With SevenNet-l3i5 in SevenNet, the mean nearest-neighbour distance and surface energy were calculated for 15 films with (110) faces. The results are listed in the table.

| crystal | crystal structure | film | mean nearest-neighbour distance (Å) | surface energy (J/m²) |
|---|---|---|---|---|
| In2Ge2O7(110) | C2/m | 5.3 Å | 1.8405 | 0.80 |
| TaAlO4(110) | I4_1md | 9.2 Å | 1.8865 | 1.00 |
| ZnHgO2(110) | Cmmm | 6.1 Å | 1.9953 | 0.20 |
| Ba2YTaO6(110) | Fm-3m | 8.9 Å | 2.1642 | 1.22 |
| Zr4TaC5(110) | I4/mmm | 4.6 Å | 2.2189 | 1.59 |
| Co2NiSi6(110) | Immm | 6.1 Å | 2.3017 | 1.40 |
| TiNiSi(110) | half-Heusler | 5.9 Å | 2.3451 | 1.93 |
| AlP(110) | zinc blende | 5.8 Å | 2.3489 | 0.95 |
| LiBeCuIr(110) | F-43m | 7.8 Å | 2.3681 | 1.27 |
| Fe2NiPt(110) | Pmmm | 4.3 Å | 2.4168 | 1.44 |
| TiCuRu2(110) | P4/mmm | 4.3 Å | 2.4646 | 1.99 |
| Fe2CoPd(110) | P4/mmm | 5.8 Å | 2.4759 | 2.67 |
| CoNiRu2(110) | Pmmm | 6.3 Å | 2.5407 | 2.33 |
| TiMoSi4(110) | F222 | 4.0 Å | 2.5571 | 1.50 |
| Ir(110) | fcc | 8.1 Å | 2.6769 | 2.75 |

When the crystals are compared, a higher surface energy is usually matched by a larger mean nearest-neighbour distance. One exception is Zr4TaC5(110) compared with LiBeCuIr(110): Zr4TaC5(110) has the higher surface energy of the two (1.59 J/m² against 1.27 J/m²), yet its mean nearest-neighbour distance is smaller (2.2189 Å against 2.3681 Å).